# Calculated band gaps of crystals that contain aluminium

The calculations used LDA as implemented in CP2K. They were carried out for 11 crystals that contain aluminium. The table gives the resulting band gaps. The calculations used structures relaxed earlier with r2SCAN+D3(BJ). The column of mean atomic mass was not calculated. It is derived from each formula.

\begin{tabular}{lrr}
\hline
crystal & mean atomic mass (u) & band gap (eV) \\
\hline
AlB5N6 (P-62m) & 13.76 & 3.7 \\
Al3B5N8 (P-6m2) & 15.44 & 2.6 \\
Al2Ge4O11 (P-1) & 30.62 & 2.2 \\
Al4B4PN7 (Pmm2) & 17.51 & 1.5 \\
Al4B4AsN7 (Pmm2) & 20.26 & 1.3 \\
AlGa2BP4 (Pmm2) & 37.64 & 0.9 \\
Al4B4SbN7 (Pmm2) & 23.19 & 0.0 \\
AlB7P8 (Pmm2) & 21.90 & 0.0 \\
AlB5N6 (P3m1) & 13.76 & 0.0 \\
AlB5PN5 (P3m1) & 15.17 & 0.0 \\
AlB5AsN5 (Cm) & 18.83 & 0.0 \\
\hline
\end{tabular}

The band gap decreases at every step of the series Al4B4PN7 1.5 eV, Al4B4AsN7 1.3 eV, Al4B4SbN7 0.0 eV. Only one element is replaced, each time by the next one down its group. A crystal's band gap gives no clear hint of its mean atomic mass in this set. Band gaps calculated with LDA are usually smaller than measured ones.